For 21 crystals that contain selenium, the table gives the densities of states near the Fermi level. These are calculated values, obtained with r2SCAN+rVV10 in VASP. Before these calculations, the structures were relaxed with a different method, rev-vdW-DF2. Note the difference in origin: the mean atomic mass follows from the formula, while the other values were calculated.

```
crystal       structure  mean atomic mass (u)  DOS within 0.2 eV of the Fermi level (states/eV per atom)
ZrHfNbSe6          P3m1                 92.94                                                      0.298
Co2SeI2O           Pmm2                 77.77                                                      0.890
NbVSe4            P-6m2                 76.62                                                      0.501
NbWTe2Se2          P3m1                114.98                                                      0.516
PtMoTe2Se2        P-6m2                117.36                                                      0.352
ReSnSe4           P-3m1                103.47                                                      0.359
Cd2SnTe2Se         P3m1                112.95                                                      0.115
NbWSeS3            P3m1                 75.32                                                      0.442
TiSe2         CdI2 type                 68.60                                                      0.217
ZrWSnSe6           P3m1                 96.40                                                      0.217
PdWSe2S2           P2/m                 85.39                                                      0.552
ReWSe4            P-6m2                114.32                                                      0.359
NbReTe2Se2         P2/m                115.38                                                      0.384
NiPt3Se4            R3m                119.98                                                      0.533
TiSeS              P3m1                 52.97                                                      0.164
TiPtTe2Se2        P-3m1                109.35                                                      0.476
Zr2Pb2Te3Se3       Amm2                121.66                                                      0.159
GeSe          NiAs type                 75.80                                                      0.131
CuGeSeS          Pmn2_1                 61.80                                                      0.423
Pt3Te2Se4          P3m1                128.48                                                      0.292
Zn2TeSe            C2/m                 84.33                                                      0.238
```

We find no clear connection between the density of states near the Fermi level and the mean atomic mass of these crystals. Averaged over the 3 crystals that contain zirconium, the density of states near the Fermi level is 0.225 states/eV per atom, compared with 0.386 states/eV per atom for the remaining crystals. Of all the crystals in the table, Co2SeI2O has the highest density of states near the Fermi level, 0.890 states/eV per atom, and Cd2SnTe2Se the lowest, 0.115 states/eV per atom.